**Calculated volume per atom and density of crystals that contain germanium**

For 11 crystals that contain germanium, the volume per atom and density were calculated with WC, using SIESTA. The results are collected in the following table. The mean atomic mass listed in the table followed from the formula alone, not from the calculations.

| crystal | volume per atom (Å³) | mean atomic mass (u) | density (g/cm³) |
|---|---|---|---|
| HfTiGe2 (Pmmn) | 17.19 | 93 | 8.97 |
| ZrCo6Ge6 (P6/mmm) | 12.96 | 68 | 8.68 |
| Co3Ge2SeS (R3m) | 14.01 | 62 | 7.33 |
| Ni8Si6GeSn (Amm2) | 12.27 | 52 | 7.02 |
| GeSn (NiAs type) | 24.54 | 96 | 6.47 |
| GeSnC2 (P-4m2) | 14.16 | 54 | 6.32 |
| GeSb2Se4 (I-4m2) | 25.99 | 90 | 5.77 |
| GeSn (Pmna) | 29.10 | 96 | 5.46 |
| GeO2 (P4_12_12) | 13.92 | 35 | 4.16 |
| Si6GeSn (P3m1) | 22.30 | 45 | 3.35 |
| MgGeH6 (R-3) | 8.73 | 13 | 2.45 |

As a tendency, the mean atomic mass increased along with the volume per atom across the table. One exception was Si6GeSn: its volume per atom was larger than that of ZrCo6Ge6 (22.30 Å³ against 12.96 Å³), yet its mean atomic mass, 45 u, was lower than the 68 u of ZrCo6Ge6.

Similarly, GeO2 showed a larger volume per atom than Ni8Si6GeSn (13.92 Å³ and 12.27 Å³, respectively) and nevertheless a mean atomic mass that was lower (35 u and 52 u). The values of the volume per atom spanned the range between MgGeH6, with 8.73 Å³, and GeSn (Pmna), with 29.10 Å³.